# Computed substitution energy, density of states near the Fermi level, change in volume per atom and distance to the site's neighbours in point defects in crystals that contain chromium

This table holds 10 point defects in crystals that contain chromium. The substitution energy, density of states near the Fermi level, change in volume per atom and distance to the site's neighbours shown for each were calculated with PBE in the unnamed plane-wave code.

```
crystal   crystal structure                                                             defect  substitution energy (eV)  DOS within 0.4 eV of the Fermi level (states/eV per atom)  change in volume (%)  mean distance to neighbours (Å)
NbCrN                P4/nmm                                         Ti-doped, cell of 24 atoms                    -0.478                                                       0.42                  1.35                             2.13
CrMo7N8                  Cm                                          C-doped, cell of 32 atoms                     0.694                                                       0.45                  0.23                             2.14
TaCrMoC3               P3m1  N-doped, +1% biaxial strain in the (0001) plane, cell of 24 atoms                    -0.850                                                       0.45                  0.59                             2.23
CrN                  I4/mmm                                          S-doped, cell of 32 atoms                     1.988                                                       0.48                  3.16                             2.30
CrNiAs                P-62m                                         Ga-doped, cell of 27 atoms                     0.438                                                       0.64                 -0.11                             2.46
Zr2CrB2              P4/mbm                                          V-doped, cell of 30 atoms                     0.218                                                       0.66                 -2.43                             2.53
NbCr2           cubic Laves                                         Ti-doped, cell of 24 atoms                    -0.059                                                       0.93                  1.37                             2.53
CrSb2                  Pnnm                                         Se-doped, cell of 24 atoms                    -0.748                                                       0.44                 -1.00                             2.61
NbCrP                  Pnma                                         Ni-doped, cell of 24 atoms                    -0.436                                                       0.76                 -0.71                             2.67
CrAl10W                P312                                         Zn-doped, cell of 36 atoms                     0.580                                                       0.28                 -0.02                             2.79
```

The highest density of states near the Fermi level in the table belongs to Ti-doped NbCr2 (0.93 states/eV per atom), the lowest to Zn-doped CrAl10W (0.28 states/eV per atom). I find no clear connection between distance to the site's neighbours and density of states near the Fermi level among these crystals. The 3 crystals that contain niobium have a mean density of states near the Fermi level of 0.70 states/eV per atom. For the others the mean is 0.49 states/eV per atom.